Electronic permittivity and lattice parameter b of crystals of space group P2

The table below lists the electronic permittivity and lattice parameter b of 17 crystals of space group P2, calculated with PBEsol in VASP.

```
crystal     electronic relative permittivity  b (Å)
TaNbBi2O8                              6.672   5.60
YScTa2O8                               4.910   5.65
Lu2TaNbO8                              4.988   5.36
Sc2TaNbO8                              5.314   5.67
LaLuTaNbO8                             4.948   5.53
HfTi2GeO8                              5.303   5.36
YScTaNbO8                              5.068   5.60
Ge3SnO8                                4.671   5.44
SiSn3O8                                4.500   5.59
TiSiCO6                                3.164   5.54
Si2GeSnO8                              4.071   5.28
La2TaNbO8                              4.888   5.66
HfSn3O8                                4.629   5.73
Y2TaNbO8                               4.857   5.41
TaNbIn2O8                              5.115   5.80
HfTi2SnO8                              5.147   5.46
TaNbGa2O8                              5.283   5.58
```

The electronic permittivity ranges from 3.164 for TiSiCO6 to 6.672 for TaNbBi2O8. In this table, the lattice parameter b and the electronic permittivity are not related in any clear way. For the 3 crystals that contain silicon, the average electronic permittivity is 3.912. For all the others it is 5.128. No uniform trend of the electronic permittivity accompanies the steps down the group in Sc2TaNbO8 5.314, Y2TaNbO8 4.857, La2TaNbO8 4.888.